Calculated volume per atom, band gap and minimum optical phonon frequency of crystals that contain indium

The following 8 crystals that contain indium are listed with their volume per atom, band gap and minimum optical phonon frequency, as calculated with PBEsol in the unnamed program.

| crystal | volume per atom (Å³) | band gap (eV) | min. optical phonon at Γ (cm⁻¹) |
|---|---|---|---|
| Al3In2N5 (Immm) | 10.164 | 1.97 | −120.54 |
| In3Au (Pm-3n) | 22.957 | 0.00 | −33.60 |
| Sc3GaInN5 (Imm2) | 11.118 | 1.12 | 25.21 |
| InBSb2 (P3m1) | 25.248 | 0.00 | 26.28 |
| In6Rh (P4/mmm) | 23.373 | 0.00 | 33.32 |
| NaIn2 (P6_3/mmc) | 25.773 | 0.00 | 34.41 |
| AlGaInSb3 (Imm2) | 30.689 | 0.19 | 41.04 |
| Al3In2P5 (Imm2) | 22.265 | 1.16 | 60.88 |

Of the crystals listed, 3 contain aluminium. Their mean band gap is 1.11 eV, while that of the others is 0.22 eV. Crystals with a larger band gap tend to have a smaller volume per atom. The trend does not hold everywhere. Compared with In3Au, AlGaInSb3 has a larger band gap (0.19 eV against 0.00 eV), but its volume per atom is larger (30.689 Å³ against 22.957 Å³). A negative entry in the phonon table should be read as an imaginary frequency. Such a frequency means that this form of the structure is not stable.